Calculations with PBE in GPAW gave the maximum atomic spin moment, density of states near the Fermi level, change in volume per atom and distance to the site's neighbours listed here for 9 point defects in crystals that contain iron.

| crystal | crystal structure | defect | max. spin moment of an atom (μB) | DOS within 0.4 eV of the Fermi level (states/eV per atom) | change in volume (%) | mean distance to neighbours (Å) |
|---|---|---|---|---|---|---|
| LuFe2 | cubic Laves | 25% Sc | 1.82 | 0.90 | −1.9 | 2.9710 |
| ScFe2 | cubic Laves | Zr-doped, cell of 24 atoms | 1.80 | 0.80 | 0.4 | 2.9286 |
| FePd | R-3m | 25% Mn | 3.52 | 0.99 | 1.8 | 2.7201 |
| Fe6PdPt | P4/mmm | 16.7% Ru | 2.76 | 1.25 | 0.4 | 2.6494 |
| Fe2Ni3Pt3 | P4mm | 16.7% Cu | 3.08 | 0.94 | 0.6 | 2.6297 |
| Fe | bcc | 6.25% Hf | 2.36 | 0.89 | 4.9 | 2.5752 |
| MgFeB4 | P6/mmm | In-doped, cell of 24 atoms | 2.28 | 0.42 | 3.5 | 2.5703 |
| AlFe | CsCl type | Si-doped, cell of 32 atoms | 1.00 | 1.03 | −0.7 | 2.3974 |
| In2FeS4 | spinel | 25% Co | 3.22 | 0.50 | −7.9 | 2.3791 |

The maximum atomic spin moment is largest for FePd with 25% Mn (3.52 μB) and smallest for Si-doped AlFe (1.00 μB). Here the maximum atomic spin moment shows no consistent relation to the change in volume per atom.